The elastic constant C11 and lattice parameter a of crystals of space group Pm-3m that contain nitrogen from calculation

Using SevenNet, I obtained the elastic constant C11 and lattice parameter a of 18 crystals of space group Pm-3m that contain nitrogen at the SevenNet-0 level. These calculated values are listed in the table.

```
crystal  C11 (GPa)   a (Å)
YGa3N4       328.3  4.5037
Cr4C3N       379.1  4.0958
PdCu3N       204.5  3.8785
Ga3AlN4      340.2  4.2190
Fe3PdN       353.0  3.8623
Ta4N         334.9  4.3155
Cr3GaN       370.9  3.8267
Zr3HfN4      471.5  4.5979
Mg3CdN        86.1  4.4128
Mn3PdN       154.1  3.9404
ScGa3N4      348.6  4.3535
Sc3AlN4      379.3  4.4216
Ca3GeN       107.8  4.8322
Sc3TiN4      360.0  4.4481
V4N          433.6  3.8814
V3CdN        340.6  3.9878
Zr3CrN4      527.9  4.5315
Ti4C3N       524.7  4.3097
```

At 4.8322 Å, the lattice parameter a of Ca3GeN is the largest in the table. The smallest lattice parameter a, 3.8267 Å, belongs to Cr3GaN. In this table I find no clear relation between the elastic constant C11 and the lattice parameter a. The 3 crystals that contain palladium have a mean lattice parameter a of 3.8937 Å, compared with 4.3158 Å for the remaining ones.